The table covers 13 crystals of three elements. Their density and volume per atom were obtained from calculations with PBE+D3(BJ) in VASP 6.6.1. The column for mean atomic mass is derived from the formula alone.

```
crystal	mean atomic mass (u)	density (g/cm³)	volume per atom (Å³)
ReAsF (P-6m2)	93.4	10.578	14.66
Hg2SbBr (R3m)	150.7	7.036	35.57
ScBiO3 (Pmm2)	60.4	6.776	14.80
SbAs2Te3 (P3m1)	109.1	6.607	27.41
Nb4Se7S (Pm)	79.7	6.315	20.96
Ti2Te3Se (P3m1)	92.9	6.223	24.79
GaInSb2 (R3m)	107.0	5.569	31.91
Sb8Se5S7 (Pm)	79.7	5.357	24.70
Ga2TeSe (P6_3mc)	86.5	5.271	27.25
ZrHfS4 (P-6m2)	66.3	5.127	21.48
Sn3Se2S4 (P3m1)	71.4	5.038	23.52
MgSnS2 (I4mm)	51.8	4.085	21.05
Ca3NCl3 (Pm-3m)	34.4	2.624	21.75
```

A higher density mostly goes with a higher mean atomic mass. ScBiO3 has a higher density than Ga2TeSe, 6.776 g/cm³ against 5.271 g/cm³, but a lower mean atomic mass, 60.4 u against 86.5 u. This runs against the trend. Volume per atom: 27.25 Å³ for Ga2TeSe, 14.80 Å³ for ScBiO3. This difference is large enough that Ga2TeSe is less dense even though its atoms are heavier. ReAsF has the highest density in the table (10.578 g/cm³), and Ca3NCl3 has the lowest density (2.624 g/cm³).